Here we look at 7 crystals that contain zinc. For each one, the formation energy, maximum zone-centre phonon frequency without LO shift and bulk modulus were computed with PET-OMat-S, using UPET, and the results are collected in the table.

```
crystal   structure  formation energy (eV/atom)  max. phonon at Γ, no LO shift (cm⁻¹)  bulk modulus (GPa)
ZnCo3N        Pm-3m                       −0.13                                584.19                 189
Zn2Cu5         R-3m                       −0.03                                238.76                 123
ZrZn      CsCl type                       −0.29                                172.33                 104
ThZn2        P6/mmm                       −0.28                                183.35                  72
CdZnS2        P-4m2                       −0.72                                291.49                  60
Zn3HgSe4      P-4m2                       −0.57                                216.37                  52
Zn4HgTe5        I-4                       −0.41                                168.79                  41
```

Start by finding the ends of the range. ZnCo3N has the highest bulk modulus in the table, 189 GPa, and Zn4HgTe5 has the lowest bulk modulus, 41 GPa. A crystal with a higher formation energy will, more often than not, also have a higher bulk modulus. Not every pair follows this rule. Zn4HgTe5 has a higher formation energy than CdZnS2 (−0.41 eV/atom against −0.72 eV/atom), yet its bulk modulus is lower: 41 GPa against 60 GPa.